Calculated electron affinity, minimum direct gap and ionisation energy of films that contain aluminium

This table gives 11 films that contain aluminium and their electron affinity, minimum direct gap and ionisation energy. All values come from PBEsol calculations run in PySCF 2.15.1. Structure relaxation was done earlier, with PBE.

```
crystal             crystal structure                     film  electron affinity (eV)  minimum direct gap (eV)  ionisation energy (eV)
AlP(110)                  zinc blende                   17.5 Å                     4.7                     1.46                    5.72
AlBSbAs(11-20)                    R3m                    3.9 Å                     4.1                     1.31                    5.36
AlCuTe2(110)                    I-42d                    8.6 Å                     4.1                     1.24                    5.02
AlAs(110)                 zinc blende                   10.1 Å                     4.7                     1.22                    5.39
Al3SbAs2(100)                   I-4m2                    8.3 Å                     4.1                     1.18                    4.88
Al2SbAs(11-20)                    R3m                   12.7 Å                     4.2                     1.17                    4.87
Al5SbAs3P(010)                   Imm2                    8.2 Å                     4.2                     1.08                    4.88
Al5Sb2As3(110)                      –  10 Å, Sb at the surface                     4.5                     0.99                    4.68
InAlSb2(11-20)                    R3m                    9.1 Å                     4.0                     0.96                    4.76
AlGa2SbP2(100)                  I-4m2                    4.1 Å                     3.9                     0.89                    4.84
AlIn4Sb3As2(11-20)                R3m                    6.8 Å                     4.6                     0.47                    4.82
```

Crystals with a higher ionisation energy mostly have a larger minimum direct gap as well. AlGa2SbP2(100) goes against this tendency when set beside Al5Sb2As3(110). Its ionisation energy is higher (4.84 eV against 4.68 eV). Its minimum direct gap is smaller (0.89 eV against 0.99 eV). The lowest ionisation energy is found for Al5Sb2As3(110), with 4.68 eV. The highest is found for AlP(110), with 5.72 eV.